**Calculated Young's modulus, elastic constant C44 and minimum optical phonon frequency for crystals that contain cobalt**

This data set lists the Young's modulus, elastic constant C44 and minimum optical phonon frequency of 8 crystals that contain cobalt, all calculated with MACE-MPA-0 in MACE 0.3.16.

```json
[
  {"crystal": "MnCoIrGe", "structure": "F-43m", "Young's modulus (GPa)": 132.69, "C44 (GPa)": 95.9, "min. optical phonon at Γ (cm⁻¹)": 149.7},
  {"crystal": "GaFe3Co4", "structure": "P4/mmm", "Young's modulus (GPa)": 270.33, "C44 (GPa)": 147.4, "min. optical phonon at Γ (cm⁻¹)": 141.9},
  {"crystal": "Fe2Co6NiSi3", "structure": "I4/mmm", "Young's modulus (GPa)": 196.79, "C44 (GPa)": 142.7, "min. optical phonon at Γ (cm⁻¹)": 98.6},
  {"crystal": "CoRuSn4", "structure": "P4/mmm", "Young's modulus (GPa)": 81.22, "C44 (GPa)": 29.3, "min. optical phonon at Γ (cm⁻¹)": 63.5},
  {"crystal": "CoMoSi", "structure": "P-62m", "Young's modulus (GPa)": 286.41, "C44 (GPa)": 173.3, "min. optical phonon at Γ (cm⁻¹)": 107.6},
  {"crystal": "Ta3Co7Mo3", "structure": "R3m", "Young's modulus (GPa)": 229.20, "C44 (GPa)": 74.7, "min. optical phonon at Γ (cm⁻¹)": 64.1},
  {"crystal": "MgZn4CoO6", "structure": "P3m1", "Young's modulus (GPa)": 110.77, "C44 (GPa)": 37.8, "min. optical phonon at Γ (cm⁻¹)": 52.5},
  {"crystal": "CoAgSn2", "structure": "P-3m1", "Young's modulus (GPa)": 86.18, "C44 (GPa)": 39.0, "min. optical phonon at Γ (cm⁻¹)": 95.5}
]
```

The elastic constant C44 and the minimum optical phonon frequency tend to go together in this table: a higher elastic constant C44 usually comes with a higher minimum optical phonon frequency. Compare CoMoSi with MnCoIrGe. Although CoMoSi has the higher elastic constant C44 (173.3 GPa, against 95.9 GPa for MnCoIrGe), its minimum optical phonon frequency of 107.6 cm⁻¹ is lower than the 149.7 cm⁻¹ of MnCoIrGe.